# Computed formation energy, density, volume per atom and density of states near the Fermi level for crystals of space group I4/mmm

This table collects calculated formation energy, density, volume per atom and density of states near the Fermi level for 7 crystals of space group I4/mmm, obtained with rev-vdW-DF2 in CP2K 2026.2.

```
crystal   formation energy (eV/atom)  density (g/cm³)  volume per atom (Å³)  DOS within 0.2 eV of the Fermi level (states/eV per atom)
Ti4CN2                       -1.4929            5.003                10.976                                                        0.6
Hf4CN2                       -1.5488           13.357                13.391                                                        0.5
Zr4CN2                       -1.4762            6.821                14.082                                                        0.5
WGe2                          0.1570           11.642                15.646                                                        0.3
NbPt2                        -0.7024           16.395                16.309                                                        0.5
MoAs2                         0.0857            8.196                16.599                                                        0.7
BaRh2As2                     -0.6908            7.521                21.770                                                        0.6
```

Crystals with a higher formation energy tend to have a larger volume per atom. WGe2 and BaRh2As2 are one exception to this tendency: WGe2 has the higher formation energy (0.1570 eV/atom against -0.6908 eV/atom), yet its volume per atom is smaller (15.646 Å³ against 21.770 Å³). A similar formation energy does not imply a similar volume per atom: NbPt2 and BaRh2As2 have formation energies of -0.7024 eV/atom and -0.6908 eV/atom but volumes per atom of 16.309 Å³ and 21.770 Å³.